## Calculated elastic constant C13, minimum optical phonon frequency and transverse speed of sound of crystals of three elements

For 13 crystals of three elements, we collect here the elastic constant C13, minimum optical phonon frequency and transverse speed of sound as obtained from PET-OMAD-S calculations carried out in UPET.

| crystal | structure | C13 (GPa) | min. optical phonon at Γ (cm⁻¹) | transverse speed of sound (km/s) |
|---|---|---|---|---|
| ZrHf2N4 | R3m | 109.2 | 71.22 | 3.650 |
| SrWSe4 | I4_1/a | 25.7 | 15.39 | 1.278 |
| Cu2AgPd | P4/mmm | 137.3 | 118.85 | 2.150 |
| HfTiGe2 | R-3m | 96.8 | 151.87 | 2.473 |
| In4SbP3 | R3m | 33.3 | 25.43 | 2.099 |
| Zn3BeS4 | P3m1 | 46.0 | 58.96 | 3.101 |
| LiGaTe2 | R-3m | 20.8 | 52.90 | 1.835 |
| ScAl2N3 | P3m1 | 89.8 | 129.21 | 4.723 |
| LuOF | R-3m | 87.3 | 98.62 | 3.283 |
| Hf3Si5C8 | P-4 | 152.3 | 83.72 | 3.152 |
| RbKH2 | P4/mmm | 6.1 | 61.37 | 2.128 |
| AlGa2N3 | I-4m2 | 143.9 | 166.33 | 4.463 |
| BaICl | P4/nmm | 18.9 | 47.96 | 1.562 |

The highest minimum optical phonon frequency in the table belongs to AlGa2N3 (166.33 cm⁻¹), and the lowest to SrWSe4 (15.39 cm⁻¹). In most cases, a crystal with a higher minimum optical phonon frequency than another also has a higher transverse speed of sound. Not every pair follows this pattern. Although HfTiGe2 has a higher minimum optical phonon frequency than ZrHf2N4, 151.87 cm⁻¹ versus 71.22 cm⁻¹, its transverse speed of sound of 2.473 km/s is lower than that of ZrHf2N4, which is 3.650 km/s. Another exception is found in Cu2AgPd and Zn3BeS4. Here Cu2AgPd has the higher minimum optical phonon frequency, 118.85 cm⁻¹ against 58.96 cm⁻¹ for Zn3BeS4, while its transverse speed of sound of 2.150 km/s is lower than that of Zn3BeS4, which is 3.101 km/s. If we separate the 3 crystals that contain nitrogen from the rest, their mean minimum optical phonon frequency is 122.25 cm⁻¹, against 71.51 cm⁻¹ for the others.